## Density, formation energy and mean nearest-neighbour distance across a set of crystals that contain calcium

We calculated the density, formation energy and mean nearest-neighbour distance of 19 crystals that contain calcium with MACE-MPA-0, using MACE. The results are shown in the table below. Unlike the other columns, the mean atomic mass needs no calculation of this kind. We can work it out from the formula alone.

```
crystal               density (g/cm³)  mean atomic mass (u)  formation energy (eV/atom)  mean nearest-neighbour distance (Å)
Ca2GaCuTe4 (I-42m)              4.131                    90                     -0.7657                                2.781
CsCaBr3 (P6_3/mmc)              3.429                    83                     -2.1306                                3.118
CaRu2AsP (I4mm)                 6.667                    70                     -0.7986                                2.521
Ca2Sn (antifluorite)            3.095                    66                     -0.6091                                3.260
Ca2Hf3PbO9 (P4/mmm)             7.654                    64                     -3.1739                                2.217
CaRu2PbO6 (I-42m)               7.335                    55                     -1.4825                                2.105
Ba2SrCa15 (C2/m)                1.970                    54                      0.0178                                3.952
BaCaSn2O6 (P4/mmm)              6.041                    51                     -2.2811                                2.219
CaLi4Ta4PbO14 (Cmmm)            6.873                    51                     -2.7653                                2.054
CaZn2Cd3O6 (P3m1)               5.356                    50                     -1.5416                                2.116
Ca2TaSbO6 (P4/mmm)              5.582                    48                     -2.4434                                2.173
SrCaNb2O6 (P4/mmm)              5.088                    41                     -2.8589                                2.190
Ca2ScTaO6 (Amm2)                4.933                    40                     -3.2230                                2.038
CaZrSO2 (P4/mmm)                3.663                    39                     -2.6404                                2.341
CaTi4S8 (R-3m)                  2.941                    38                     -1.4913                                2.461
CaSc2SnO6 (R3)                  4.451                    34                     -3.0137                                2.098
CaSi2 (P4_132)                  2.495                    32                     -0.3295                                2.603
CaCdC2O6 (P2_1/c)               3.570                    27                     -1.9705                                1.504
CaSc2Si2O8 (P-3c1)              2.685                    24                     -3.2785                                1.749
```

As a rule, crystals with a higher formation energy also have a larger mean nearest-neighbour distance, though the rule does not hold in every case. CaCdC2O6 does not follow this pattern. Its formation energy of -1.9705 eV/atom is higher than the -3.1739 eV/atom of Ca2Hf3PbO9, yet its mean nearest-neighbour distance, 1.504 Å, is smaller than that of Ca2Hf3PbO9 (2.217 Å). A second exception appears when we compare CaRu2PbO6 with CaZrSO2. The formation energy of CaRu2PbO6 is -1.4825 eV/atom, against -2.6404 eV/atom for CaZrSO2, yet its mean nearest-neighbour distance of 2.105 Å is smaller than the 2.341 Å of CaZrSO2. The mean nearest-neighbour distance spans a range from 1.504 Å for CaCdC2O6 up to 3.952 Å for Ba2SrCa15. These are the smallest and largest values in the table.